Here are 13 crystals that contain phosphorus, and for each one we've got the elastic constant C33 and elastic constant C11, computed with PET-OMAD-S using UPET.

| crystal | structure | C33 (GPa) | C11 (GPa) |
|---|---|---|---|
| Sr2PI | R-3m | 43.2 | 59.50 |
| Ca2PBr | R-3m | 57.2 | 77.61 |
| CdSnBiP | R3m | 59.8 | 77.29 |
| Ba2Hf2P3Cl3 | P-6m2 | 69.7 | 40.37 |
| Ga5Sb4P | R3m | 104.3 | 93.18 |
| In3SbP2 | P3m1 | 106.1 | 86.93 |
| In5As3P2 | R3m | 107.0 | 100.17 |
| Ga5Sb2As2P | R3m | 119.3 | 106.01 |
| ZnBeGeSnP4 | I-4 | 125.5 | 116.74 |
| TaAgP2 | R-3m | 208.4 | 121.77 |
| Al3P2N | P3m1 | 220.8 | 150.79 |
| Al3In3PN5 | P3m1 | 225.8 | 159.87 |
| GaBSbP | P3m1 | 232.4 | 164.20 |

Roughly speaking, crystals with a higher elastic constant C33 tend to have a higher elastic constant C11 too. Ba2Hf2P3Cl3 and Ca2PBr don't follow the trend. The elastic constant C33 of Ba2Hf2P3Cl3 is 69.7 GPa, that of Ca2PBr 57.2 GPa, yet Ba2Hf2P3Cl3 has the lower elastic constant C11: 40.37 GPa against 77.61 GPa.